**Volume per atom and density in crystals of space group I-4 that contain nitrogen, computed values**

We ran r2SCAN calculations in VASP 6.6.1 for 10 crystals of space group I-4 that contain nitrogen. The table shows the resulting volume per atom and density. The mean atomic mass does not come from the calculations. You can get it from the formula alone.

| crystal | mean atomic mass (u) | volume per atom (Å³) | density (g/cm³) |
|---|---|---|---|
| GaIn4N5 | 59.9 | 14.7 | 6.763 |
| In4As2PN | 81.8 | 24.0 | 5.668 |
| YAlIn2N4 | 50.2 | 14.7 | 5.667 |
| Ga4As2PN | 59.2 | 18.7 | 5.256 |
| Zn2AlPN4 | 30.6 | 10.4 | 4.905 |
| ScZn2PN4 | 32.8 | 11.3 | 4.806 |
| ZnSi2GeN4 | 31.3 | 11.2 | 4.620 |
| MgSi2GeN4 | 26.1 | 11.4 | 3.810 |
| Al4As2PN | 37.8 | 18.3 | 3.434 |
| AlNO4 | 17.5 | 10.9 | 2.672 |

The volume per atom is largest for In4As2PN (24.0 Å³) and smallest for Zn2AlPN4 (10.4 Å³). Compare the mean atomic mass and volume per atom columns. Mostly, where the mean atomic mass is higher, the volume per atom is larger too. Compare ZnSi2GeN4 (mean atomic mass 31.3 u, volume per atom 11.2 Å³) with MgSi2GeN4 (mean atomic mass 26.1 u, volume per atom 11.4 Å³). ZnSi2GeN4 has the higher mean atomic mass, yet the smaller volume per atom. In the series Al4As2PN 18.3 Å³, Ga4As2PN 18.7 Å³, In4As2PN 24.0 Å³, one element is replaced by the next one down its group. Each time, the volume per atom increases.